We calculated the volume per atom, formation energy and density of states near the Fermi level of 8 crystals that contain thallium with r2SCAN, using VASP 6.6.1. The results are listed below.

| crystal | volume per atom (Å³) | formation energy (eV/atom) | DOS within 0.2 eV of the Fermi level (states/eV per atom) |
|---|---|---|---|
| InTl2Bi3 (P4/mmm) | 31.51 | 0.07 | 0.45 |
| Li3MgTl4 (P-4m2) | 22.98 | -0.11 | 0.40 |
| LuYTl6 (P4/mmm) | 26.19 | -0.24 | 0.45 |
| TlNi2Se2 (I4/mmm) | 20.12 | -0.31 | 0.93 |
| TlCu2Se2 (I4/mmm) | 21.29 | -0.32 | 0.47 |
| YMgTl (P-62m) | 25.26 | -0.47 | 0.17 |
| TlAgO2 (R-3m) | 16.32 | -0.59 | 0.23 |
| TlW2BiO6 (Pmm2) | 13.22 | -1.53 | 0.26 |

- Of all entries, InTl2Bi3 has the largest volume per atom (31.51 Å³) and TlW2BiO6 the smallest volume per atom (13.22 Å³).
- Compared pair by pair, the crystal whose formation energy is higher usually has the larger volume per atom too.
- The tendency does not hold for TlNi2Se2 and YMgTl. Although TlNi2Se2 has a higher formation energy (-0.31 eV/atom against -0.47 eV/atom), its volume per atom of 20.12 Å³ is smaller than the 25.26 Å³ of YMgTl.